Calculations with r2SCAN+rVV10 in VASP were carried out for 9 crystals that contain palladium. The table lists the resulting Fermi velocity and density of states near the Fermi level. Before these calculations, all structures were relaxed with PBE. The mean atomic mass column was taken from the formula, not from the calculations.

```
crystal,structure,mean Fermi velocity (×10⁵ m/s),mean atomic mass (u),DOS within 0.2 eV of the Fermi level (states/eV per atom)
MnPdSb,half-Heusler,8.523,94,0.3
PdPt,P4/mmm,3.372,151,1.8
PdPt,I4_1/amd,2.718,151,1.9
AuPdSn2,P-3m1,10.347,135,0.3
TaPd3,I4/mmm,5.495,125,0.3
FePd,CsCl type,3.315,81,1.1
NiCuPdSn,F-43m,7.415,87,0.5
PdBi,NiAs type,8.768,158,0.5
Ni3Pd,Fm-3m,3.501,71,1.0
```

A higher Fermi velocity mostly went together with a lower density of states near the Fermi level. PdBi and TaPd3 went against this trend. PdBi had the higher Fermi velocity of the two (8.768 ×10⁵ m/s against 5.495 ×10⁵ m/s), yet its density of states near the Fermi level was higher: 0.5 states/eV per atom against 0.3 states/eV per atom. The Fermi velocity of PdPt (P4/mmm) (3.372 ×10⁵ m/s) was close to that of FePd (3.315 ×10⁵ m/s), while the density of states near the Fermi level differed markedly, at 1.8 states/eV per atom and 1.1 states/eV per atom.